**Calculated mean nearest-neighbour distance and density of states near the Fermi level across films with (001) faces**

The table below lists the mean nearest-neighbour distance and density of states near the Fermi level of 12 films with (001) faces, all calculated with PBE in GPAW.

```
crystal         crystal structure                   film  mean nearest-neighbour distance (Å)  DOS within 0.2 eV of the Fermi level (states/eV per atom)
SrSi(001)                    Cmcm                 16.2 Å                                2.842                                                      0.278
In(001)                       bcc                  9.5 Å                                3.225                                                      0.454
PtSi(001)                    Pnma                  6.0 Å                                2.430                                                      0.533
ZrN(001)                rock salt                  6.9 Å                                2.227                                                      0.330
Fe2CuAuP2(001)                  –  8 Å, P at the surface                                2.706                                                      1.081
NbW2Si6(001)                 C2/m                 18.1 Å                                2.584                                                      0.385
Au(001)                       bcc                  5.0 Å                                2.840                                                      0.275
Nb(001)                       bcc                  6.6 Å                                2.775                                                      1.826
MnSi(001)                   P2_13                  4.5 Å                                2.362                                                      0.630
RhRu(001)                    C2/m                  4.6 Å                                2.560                                                      1.841
AgAs2(001)                   Pnnm                  6.8 Å                                2.528                                                      0.308
MnFeO2(001)              I4_1/amd                  8.9 Å                                2.154                                                      0.641
```

We find no obvious pattern linking the density of states near the Fermi level to the mean nearest-neighbour distance across the table.